Calculated maximum atomic spin moments, crystals of three elements

We calculate maximum atomic spin moments for 9 crystals of three elements with LDA, running FLEUR, and list the results below. Before these calculations, another method, PBEsol, relaxes the crystal structures. The column of mean atomic mass comes from the chemical formula alone.

```
crystal   structure  mean atomic mass (u)  max. spin moment of an atom (μB)
Rb2MnF6       Fm-3m                    38                               2.5
ZnNiO2         R-3m                    39                               1.5
VAl2Ge       P4/mmm                    44                               0.9
Nb2MnB2      P4/mbm                    52                               0.3
Fe9CoPd2     P4/mmm                    65                               2.7
TiCo2Sn     Heusler                    71                               0.9
VIr3O6           R3                    72                               1.5
NiCuRh         Imm2                    75                               0.5
GdAg3Si2     P6/mmm                    90                               7.0
```

The mean atomic mass and the maximum atomic spin moment vary here without any clear connection. The maximum atomic spin moment is largest for GdAg3Si2 (7.0 μB) and smallest for Nb2MnB2 (0.3 μB).